Calculated lattice parameter c, formation energy and density of crystals of space group P-3m1 that contain carbon

We calculated the lattice parameter c, formation energy and density of 7 crystals of space group P-3m1 that contain carbon with r2SCAN+D3(BJ). The runs were done in the unnamed code. The table shows the results. Note on the mean atomic mass: it is taken from the formula. It was not calculated.

| crystal | c (Å) | formation energy (eV/atom) | mean atomic mass (u) | density (g/cm³) |
|---|---|---|---|---|
| Ti3CN2 | 7.3523 | -1.73 | 30.6 | 5.31 |
| NbV2C3 | 7.3212 | -0.59 | 38.5 | 6.65 |
| Zr2NbC3 | 7.9989 | -0.98 | 51.9 | 7.02 |
| Zr3CN2 | 7.9770 | -1.75 | 52.3 | 7.07 |
| Ta2NbC3 | 7.7204 | -0.74 | 81.8 | 12.29 |
| NbW2C3 | 7.6056 | -0.10 | 82.8 | 13.02 |
| Hf3CN2 | 7.8694 | -1.74 | 95.9 | 13.49 |

The density ranges from 5.31 g/cm³ for Ti3CN2 to 13.49 g/cm³ for Hf3CN2. Ranking the crystals by the mean atomic mass gives exactly the ranking by the density. Consider Ti3CN2 5.31 g/cm³, Zr3CN2 7.07 g/cm³, Hf3CN2 13.49 g/cm³. One element goes down a group from each crystal to the next. The density rises every time.